**Calculated volume per atom, formation energy and Fermi velocity of crystals of space group R-3m**

The following table summarises the volume per atom, formation energy and Fermi velocity of 6 crystals of space group R-3m, each calculated with vdW-DF-C09 as implemented in SIESTA.

| crystal | volume per atom (Å³) | formation energy (eV/atom) | mean Fermi velocity (×10⁵ m/s) |
|---|---|---|---|
| TaAgP2 | 16.839 | -0.17 | 4.048 |
| NbAgP2 | 16.770 | -0.20 | 3.593 |
| VAgP2 | 15.096 | -0.22 | 3.221 |
| GaHgSe2 | 21.841 | -0.40 | 11.921 |
| CaSi2 | 22.112 | -0.47 | 4.160 |
| GaInSe2 | 23.867 | -0.47 | 5.717 |

Looking down the table, one sees that the formation energy mostly runs opposite to the volume per atom: crystals with a larger volume per atom usually have a lower formation energy. The trend does not hold for TaAgP2 and VAgP2. Although TaAgP2 has the larger volume per atom of the two (16.839 Å³ against 15.096 Å³), its formation energy is higher than that of VAgP2 (-0.17 eV/atom against -0.22 eV/atom). For the 3 crystals that contain phosphorus, the mean formation energy comes to -0.20 eV/atom. The other crystals give a mean of -0.45 eV/atom. Consider VAgP2 -0.22 eV/atom, NbAgP2 -0.20 eV/atom, TaAgP2 -0.17 eV/atom. Here one element is exchanged for the one below it in the same group, and each exchange raises the formation energy.